A table of mean nearest-neighbour distance and density for crystals that contain selenium

The table below lists the mean nearest-neighbour distance and density of 6 crystals that contain selenium, all calculated with rVV10+SOC in the unnamed plane-wave code.

```
crystal	mean nearest-neighbour distance (Å)	density (g/cm³)
Mg3ZnHg2Se6 (P3m1)	2.5937	5.079
Ba2HfSe2S2 (I4/mmm)	2.7687	5.477
Pb4SeS3 (Pm-3m)	3.0381	7.431
Pb2SeS (P4/mmm)	3.0646	7.575
Pb4Se3S (Pm-3m)	3.0905	7.719
PbSe (rock salt)	3.1147	7.863
```

A quick scan shows that the density ranges from 5.079 g/cm³ for Mg3ZnHg2Se6 up to 7.863 g/cm³ for PbSe. Here the order by mean nearest-neighbour distance and the order by density are identical for every crystal in the table.